For 6 crystals of space group I-4 we calculated the band gap and effective hole mass with vdW-DF-C09, using SIESTA, and the results are collected in the table below. The crystal structures had been relaxed beforehand with PBEsol.

```
crystal	band gap (eV)	hole mass (mₑ)
YTaSiGeO8	3.398	1.55
Li3TlH8N4	1.713	2.77
Mg2SiSnN4	2.266	1.06
Li3InH8N4	1.271	2.39
AlCuGeSe4	1.016	0.29
YTaSi2O8	3.364	1.50
```

Of all the crystals listed, YTaSiGeO8 has the largest band gap (3.398 eV) and AlCuGeSe4 the smallest (1.016 eV). Within this table, the band gap and the effective hole mass show no clear relation to each other. The 3 crystals that contain silicon have a mean band gap of 3.009 eV, compared with 1.333 eV for the others.

Whether every one of these crystals can actually be made is not something these calculations show, and some are known only on paper.